### Crystals of three elements: volumes per atom

For 10 crystals of three elements the volumes per atom were computed with r2SCAN, using the unnamed code, and the results are listed below. The mean atomic mass is listed for reference. It is fixed by the formula rather than computed.

\begin{tabular}{lrr}
\hline
crystal & mean atomic mass (u) & volume per atom (Å³) \\
\hline
Ba3BiN (P6\_3/mmc) & 127 & 34.36 \\
Ga2InAs3 (I-4m2) & 80 & 24.58 \\
NiPtAs4 (P2\_1/c) & 92 & 17.03 \\
LiInO (C2/m) & 46 & 16.35 \\
CoSnF6 (Fm-3m) & 36 & 15.78 \\
AlIn2N3 (P6\_3mc) & 50 & 13.83 \\
ScAl3N4 (Amm2) & 23 & 11.79 \\
YAl2N3 (P2\_1/m) & 31 & 10.79 \\
GaFeO3 (R32) & 35 & 9.87 \\
GeSnC6 (P-42m) & 33 & 9.47 \\
\hline
\end{tabular}

If you compare volumes per atom and mean atomic masses, the crystals with the larger volumes per atom mostly also have the higher mean atomic masses. The trend does not hold everywhere. ScAl3N4 has a larger volume per atom than GaFeO3 (11.79 Å³ vs. 9.87 Å³), and still its mean atomic mass (23 u) is lower than that of GaFeO3 (35 u). At the top end of the volume per atom column sits Ba3BiN with 34.36 Å³. At the bottom end sits GeSnC6 with 9.47 Å³.